Listed below are 10 point defects in crystals that contain arsenic together with their maximum gap near the Fermi level, distance to the site's neighbours and change in volume per atom. These values were obtained from r2SCAN calculations in VASP.

```
crystal      crystal structure                      defect  max. gap near the Fermi level (eV)  mean distance to neighbours (Å)  change in volume (%)
In3AsP2                   Pmm2  Se-doped, cell of 24 atoms                               0.472                             2.74                 2.458
InAs               zinc blende  Sb-doped, cell of 32 atoms                               0.240                             2.78                 1.774
CdAs2                   I4_122  Sb-doped, cell of 24 atoms                               0.563                             2.74                 1.515
Ga5As4P                     Cm  Se-doped, cell of 50 atoms                               1.083                             2.56                 1.088
Al2Ga4As3P3               P3m1  Ge-doped, cell of 36 atoms                               1.169                             2.44                 0.713
Al4InAs2P3                Imm2  Ge-doped, cell of 30 atoms                               1.222                             2.43                 0.309
Al2In3As3P2                 Cm                     16.7% S                               1.084                             2.53                -0.016
Al4SbAs3                  Pmm2  Te-doped, cell of 32 atoms                               1.224                             2.73                -0.292
AlGaAsP                    R3m  Si-doped, cell of 28 atoms                               1.626                             2.35                -0.767
Al5GaAs2P4                  Cm                     12.5% C                               1.695                             2.01                -4.337
```

Of the crystals in the table, Al5GaAs2P4 with 12.5% C has the largest maximum gap near the Fermi level, at 1.695 eV, and Sb-doped InAs has the smallest, at 0.240 eV. As a rule, though not without exceptions, the crystals with the larger maximum gap near the Fermi level are those with the smaller change in volume per atom. One exception is Se-doped In3AsP2, compared with Sb-doped InAs. Although the maximum gap near the Fermi level of Se-doped In3AsP2 is larger (0.472 eV against 0.240 eV), its change in volume per atom (2.458 %) is larger than that of Sb-doped InAs (1.774 %).